The following table reports the maximum shift of a host atom and gap between filled and empty levels of 8 point defects in crystals that contain oxygen. All values were computed at the PBEsol level with Quantum ESPRESSO.

| crystal | crystal structure | defect | max. shift of a host atom (Å) | gap between filled and empty levels (eV) |
|---|---|---|---|---|
| ZnBe3O4 | I-42m | Zn vacancy, +0.5% biaxial strain in the (001) plane, cell of 39 atoms | 0.055 | 0.000 |
| KNbO3 | Amm2 | O vacancy (5-fold site), cell of 29 atoms | 0.141 | 0.000 |
| Li2TaNbO6 | R3 | F interstitial, cell of 41 atoms | 0.262 | 0.000 |
| GaInCdO4 | R3m | In vacancy, cell of 27 atoms | 0.323 | 0.000 |
| Na3SbO3 | I-43m | Li interstitial, cell of 29 atoms | 0.372 | 0.096 |
| Al3NO3 | R-3m | N interstitial, cell of 29 atoms | 0.563 | 0.950 |
| HfTiO4 | P2_1/m | Hf vacancy, cell of 23 atoms | 0.949 | 2.306 |
| MgZn2O3 | P3m1 | Zn interstitial, cell of 37 atoms | 1.301 | 0.904 |

In general, a larger maximum shift of a host atom is accompanied by a larger gap between filled and empty levels. An exception is the Zn interstitial in MgZn2O3: its maximum shift of a host atom (1.301 Å) is larger than that of the N interstitial in Al3NO3 (0.563 Å), yet its gap between filled and empty levels (0.904 eV) is smaller than that of the N interstitial in Al3NO3 (0.950 eV).